For this report, the surface energy, minimum direct gap and electron affinity of 8 films with (11-20) faces were calculated with PBEsol using VASP 6.6.1, and the results are collected in the following table.

```
crystal	crystal structure	film	surface energy (J/m²)	minimum direct gap (eV)	electron affinity (eV)
Y2ScAlO6(11-20)	P-6m2	3.5 Å	1.04	3.65	2.32
GaAlP2(11-20)	R3m	11.6 Å	0.94	1.58	4.46
LaAlH6(11-20)	R-3m	16.1 Å	0.55	2.58	3.25
Al2Ga3Sb5(11-20)	R3m	4.3 Å	0.49	1.29	3.84
LiAg2BrCl2(11-20)	P3m1	3.8 Å	0.12	2.60	3.65
Cd2Hg2Te3Se(11-20)	P3m1	11.3 Å	0.17	0.82	4.41
MgZn3O4(11-20)	R3m	6.5 Å	1.13	1.66	4.12
Al3P2N(11-20)	P3m1	7.2 Å	0.58	1.63	4.04
```

- In most cases, the crystals with a larger minimum direct gap are the ones whose electron affinity is smaller, so the two properties tend to change in opposite directions.
- MgZn3O4(11-20) does not follow this trend, however: its minimum direct gap is larger than that of Al2Ga3Sb5(11-20) (1.66 eV against 1.29 eV), yet its electron affinity, 4.12 eV, is larger than the 3.84 eV of Al2Ga3Sb5(11-20).
- Of all the crystals in the table, Y2ScAlO6(11-20) has the largest minimum direct gap at 3.65 eV, while Cd2Hg2Te3Se(11-20) has the smallest minimum direct gap at 0.82 eV.